Calculations with r2SCAN in VASP 6.6.1 gave the minimum direct gap, Debye temperature, Young's modulus and elastic constant C33 of 13 crystals that contain sulfur, which are collected in the table below.

```
crystal    structure  minimum direct gap (eV)  elastic Debye temperature (K)  Young's modulus (GPa)  C33 (GPa)
Cd2TeS           R3m                     0.45                         182.45                  40.95      80.28
Cd4TeS3         P3m1                     0.29                         197.59                  43.79      88.65
In2CdS4          I-4                     2.02                         217.70                  41.55      46.33
Pb6SeS5        P-3m1                     0.69                         225.75                  80.30      83.91
Ge3TeSeS        P3m1                     0.78                         236.53                  55.39      28.03
AgGaS2          P3m1                     1.50                         248.99                  57.21     184.11
Mg3HgSeS3       P3m1                     1.26                         252.54                  49.54      93.26
MgSnPbS3        P3m1                     0.81                         288.95                  84.49     106.31
BaCu2S2       I4/mmm                     0.75                         301.21                  86.76     115.04
Mg4TeS3         P3m1                     1.89                         302.71                  50.08      88.51
AlCdPS           R3m                     2.35                         350.73                  86.51     148.98
ZrSF2         P4/mmm                     1.61                         447.63                 114.05     325.19
BeSO4            I-4                     8.12                         549.80                  81.82     102.22
```

- The highest Young's modulus in the table was that of ZrSF2 (114.05 GPa), and the lowest was that of Cd2TeS (40.95 GPa).
- The table showed a tendency for the Debye temperature to be higher in crystals where the Young's modulus was higher.
- This tendency did not hold for Pb6SeS5 and Mg3HgSeS3. Although Pb6SeS5 had the higher Young's modulus (80.30 GPa against 49.54 GPa), its Debye temperature of 225.75 K was lower than the 252.54 K of Mg3HgSeS3.
- A further exception was BaCu2S2: its Young's modulus of 86.76 GPa was higher than that of BeSO4 (81.82 GPa), yet its Debye temperature (301.21 K) was lower than the 549.80 K found for BeSO4.